### The calculated outward shift of the neighbours, defect formation energy, maximum shift of a host atom and density of states near the Fermi level of a set of point defects in crystals that contain silicon

For each of 9 point defects in crystals that contain silicon, the table gives the outward shift of the neighbours, defect formation energy, maximum shift of a host atom and density of states near the Fermi level, computed with PBEsol using the unnamed code.

```json
[
  {"crystal": "Si5C3", "crystal structure": "P3m1", "defect": "Si vacancy (site 3 of 5), cell of 31 atoms", "mean outward shift of neighbours (Å)": 0.01, "defect formation energy (eV)": -2.103, "max. shift of a host atom (Å)": 0.414, "DOS within 0.4 eV of the Fermi level (states/eV per atom)": 0.109},
  {"crystal": "Si3Ge4C", "crystal structure": "R3m", "defect": "Si-on-C antisite, cell of 32 atoms", "mean outward shift of neighbours (Å)": 0.27, "defect formation energy (eV)": -2.904, "max. shift of a host atom (Å)": 0.292, "DOS within 0.4 eV of the Fermi level (states/eV per atom)": 0.123},
  {"crystal": "SiGeSn2", "crystal structure": "P3m1", "defect": "Sn-on-Ge antisite (next to 1 Si and 3 Sn), cell of 32 atoms", "mean outward shift of neighbours (Å)": 0.12, "defect formation energy (eV)": 0.261, "max. shift of a host atom (Å)": 0.165, "DOS within 0.4 eV of the Fermi level (states/eV per atom)": 0.160},
  {"crystal": "Pd5PtSi2Ge", "crystal structure": "Pm", "defect": "Ge-on-Pd antisite (site 5 of 5), cell of 27 atoms", "mean outward shift of neighbours (Å)": 0.05, "defect formation energy (eV)": 1.898, "max. shift of a host atom (Å)": 0.232, "DOS within 0.4 eV of the Fermi level (states/eV per atom)": 0.243},
  {"crystal": "Ni3PdSi4", "crystal structure": "Pm", "defect": "Si vacancy (site 2 of 4), cell of 31 atoms", "mean outward shift of neighbours (Å)": -0.02, "defect formation energy (eV)": 1.842, "max. shift of a host atom (Å)": 0.192, "DOS within 0.4 eV of the Fermi level (states/eV per atom)": 0.286},
  {"crystal": "BaSi2", "crystal structure": "CdI2 type", "defect": "Si-on-Ba antisite, cell of 27 atoms", "mean outward shift of neighbours (Å)": 0.06, "defect formation energy (eV)": 1.946, "max. shift of a host atom (Å)": 0.196, "DOS within 0.4 eV of the Fermi level (states/eV per atom)": 0.375},
  {"crystal": "Hf2Ti5IrSi8", "crystal structure": "Pm", "defect": "Ti vacancy (site 4 of 5), cell of 31 atoms", "mean outward shift of neighbours (Å)": -0.09, "defect formation energy (eV)": 2.388, "max. shift of a host atom (Å)": 0.179, "DOS within 0.4 eV of the Fermi level (states/eV per atom)": 0.449},
  {"crystal": "LaSi2", "crystal structure": "I4_1/amd", "defect": "La vacancy, cell of 29 atoms", "mean outward shift of neighbours (Å)": -0.04, "defect formation energy (eV)": 4.008, "max. shift of a host atom (Å)": 0.081, "DOS within 0.4 eV of the Fermi level (states/eV per atom)": 0.479},
  {"crystal": "Ti4Si3Ge", "crystal structure": "P2/m", "defect": "Ti vacancy (site 1 of 2), cell of 31 atoms", "mean outward shift of neighbours (Å)": -0.05, "defect formation energy (eV)": 1.882, "max. shift of a host atom (Å)": 0.115, "DOS within 0.4 eV of the Fermi level (states/eV per atom)": 0.630}
]
```

- Where the density of states near the Fermi level is higher, the maximum shift of a host atom is usually smaller.
- The comparison of the Si-on-Ba antisite in BaSi2 with the Sn-on-Ge antisite in SiGeSn2 goes against the trend. With 0.375 states/eV per atom to 0.160 states/eV per atom, the Si-on-Ba antisite in BaSi2 has the higher density of states near the Fermi level, but with 0.196 Å to 0.165 Å, its maximum shift of a host atom is the larger of the two.
- Of all the crystals here, the Si vacancy in Si5C3 has the largest maximum shift of a host atom, at 0.414 Å, and the La vacancy in LaSi2 the smallest maximum shift of a host atom, at 0.081 Å.